## A comparison of surface energy and band gap in films with (10-10) faces that contain oxygen

In the following table, 13 films with (10-10) faces that contain oxygen are compared by their surface energy and band gap. These values come from calculations with PBE in the unnamed code.

```
crystal,crystal structure,film,surface energy (J/m²),band gap (eV)
ZnO(10-10),wurtzite,8.5 Å,0.831,1.0
Mg2CdO3(10-10),P-3m1,8.1 Å,2.125,0.0
Ta2NbO6(10-10),P-3m1,12.6 Å,0.221,0.0
GaCuO2(10-10),P6_3/mmc,7.9 Å,0.650,0.5
AlInCu2O4(10-10),P-3m1,10.8 Å,0.389,0.4
CoPdO2(10-10),R-3m,4.1 Å,1.429,0.0
LaCuO2(10-10),R-3m,6.7 Å,1.107,0.2
SiO2(10-10),P3_121,15.9 Å,2.354,2.5
V2Tl4O7(10-10),P-3m1,15.8 Å,0.170,2.7
MgZn3Cd2O6(10-10),P31m,5.1 Å,0.784,1.4
Ag2O(10-10),CdI2 type,11.1 Å,0.699,0.0
Ti2O(10-10),CdI2 type,10.3 Å,2.607,0.0
MgCdO2(10-10),R-3m,5.4 Å,1.340,0.5
```

Among these crystals, the surface energy is highest for Ti2O(10-10) (2.607 J/m²) and lowest for V2Tl4O7(10-10) (0.170 J/m²). The band gap and the surface energy do not seem to be related in any clear way for these crystals.